Elemental crystals: calculated density and volume per atom

Calculated with r2SCAN in the unnamed code, the density and volume per atom of 11 elemental crystals are collected in the table below.

| crystal | structure | density (g/cm³) | volume per atom (Å³) |
|---|---|---|---|
| Co | bcc | 8.93 | 11.0 |
| K | P-1 | 0.83 | 78.1 |
| W | P6/mmm | 17.77 | 17.2 |
| Ir | I4_1/amd | 20.07 | 15.9 |
| Te | I4/mmm | 5.78 | 36.7 |
| Se | Cmce | 4.28 | 30.6 |
| Mo | hcp | 10.01 | 15.9 |
| Ni | bcc | 9.34 | 10.4 |
| Cs | Pm-3m | 1.74 | 126.9 |
| Si | C2 | 2.31 | 20.2 |
| Ru | R-3m | 12.06 | 13.9 |

Of all entries, Ir has the highest density at 20.07 g/cm³, while K has the lowest at 0.83 g/cm³. Volume per atom and density tend to move in opposite directions here, with some exceptions. One exception: W has the larger volume per atom (17.2 Å³ against 11.0 Å³ for Co), yet its density (17.77 g/cm³) is higher than that of Co (8.93 g/cm³). The higher density of W despite its larger volume per atom comes from its heavier atoms, 183.84 u on average against 58.93 u for Co. Ir and Ni form a further exception. Ir has the larger volume per atom (15.9 Å³ against 10.4 Å³), yet its density (20.07 g/cm³) is higher than that of Ni (9.34 g/cm³). Ir is denser than Ni even though it has the larger volume per atom. The reason is that its atoms are heavier on average: 192.22 u against 58.69 u.